Below are Fermi velocity and volume per atom for 14 crystals of space group R-3m, as obtained from calculations with vdW-DF-cx in VASP.

```
crystal  mean Fermi velocity (×10⁵ m/s)  volume per atom (Å³)
AgPd                                6.6                 15.55
NiCu                                3.5                 10.86
CuPt                                7.5                 13.55
AuPd                                4.8                 15.87
AlCu                                9.0                 13.48
PdPt                                3.4                 14.86
CuAg                               12.3                 14.33
CuPd                                6.3                 13.23
Zn2SeS                              4.0                 17.32
CuSn                               12.2                 18.42
InAuN2                              5.0                 12.57
FePd                                3.8                 13.30
CoPtO2                              5.4                 10.18
SiSn                                4.5                 26.98
```

Fermi velocity and volume per atom show no consistent connection in these data. The largest volume per atom in the table belongs to SiSn (26.98 Å³), the smallest to CoPtO2 (10.18 Å³). Replacing one element by the next member of its group raises the volume per atom at each step: CuPd 13.23 Å³, AgPd 15.55 Å³, AuPd 15.87 Å³.